Point defects in crystals that contain nickel compared by outward shift of the neighbours, maximum shift of a host atom and defect formation energy

For 9 point defects in crystals that contain nickel, we calculated the outward shift of the neighbours, maximum shift of a host atom and defect formation energy with PBEsol, using VASP 6.6.1, and collect the results here.

| crystal | crystal structure | defect | mean outward shift of neighbours (Å) | max. shift of a host atom (Å) | defect formation energy (eV) |
|---|---|---|---|---|---|
| NiSi2 | fluorite | Ni-on-Si antisite, cell of 24 atoms | 0.098 | 0.120 | -0.90 |
| Al4NiCuW2 | P4/mmm | Ni vacancy, cell of 31 atoms | 0.000 | 0.008 | 1.89 |
| Ni4As3Se5 | R3 | As-on-Se antisite (site 3 of 3), cell of 24 atoms | -0.014 | 0.024 | -0.18 |
| CoNi2Si6 | Immm | Co-on-Ni antisite, cell of 36 atoms | -0.023 | 0.025 | -0.53 |
| SrTiNi2Sb2 | R3m | Sr vacancy, cell of 23 atoms | -0.027 | 0.064 | 2.68 |
| CoNiPt | P3m1 | Co-on-Pt antisite, cell of 27 atoms | -0.038 | 0.053 | -0.01 |
| HfNi2PdGe2 | P4mm | Ni-on-Ge antisite (next to 4 Hf, 4 Ni and 1 Pd), cell of 24 atoms | -0.070 | 0.167 | 0.67 |
| CoNi3Si8 | I4/mmm | Ni vacancy (site 1 of 2), cell of 23 atoms | -0.104 | 0.109 | 2.75 |
| NiSi3P4 | I-42m | Si vacancy (site 1 of 2), cell of 31 atoms | -0.205 | 0.218 | 2.30 |

In this set, the outward shift of the neighbours is largest for the Ni-on-Si antisite in NiSi2 (0.098 Å) and smallest for the Si vacancy in NiSi3P4 (-0.205 Å). Broadly, a larger outward shift of the neighbours goes with a lower defect formation energy in this set. Compare the Ni vacancy in Al4NiCuW2 and the Co-on-Ni antisite in CoNi2Si6: the Ni vacancy in Al4NiCuW2 has the larger outward shift of the neighbours, 0.000 Å against -0.023 Å, yet its defect formation energy of 1.89 eV is higher than the -0.53 eV found for the Co-on-Ni antisite in CoNi2Si6. Here too the tendency fails, for the Sr vacancy in SrTiNi2Sb2 and the Ni-on-Ge antisite in HfNi2PdGe2. The Sr vacancy in SrTiNi2Sb2 has the larger outward shift of the neighbours (-0.027 Å against -0.070 Å), and still its defect formation energy is higher (2.68 eV against 0.67 eV for the Ni-on-Ge antisite in HfNi2PdGe2).

Each defect is neutral, with its energy given for atoms exchanged with the pure elements.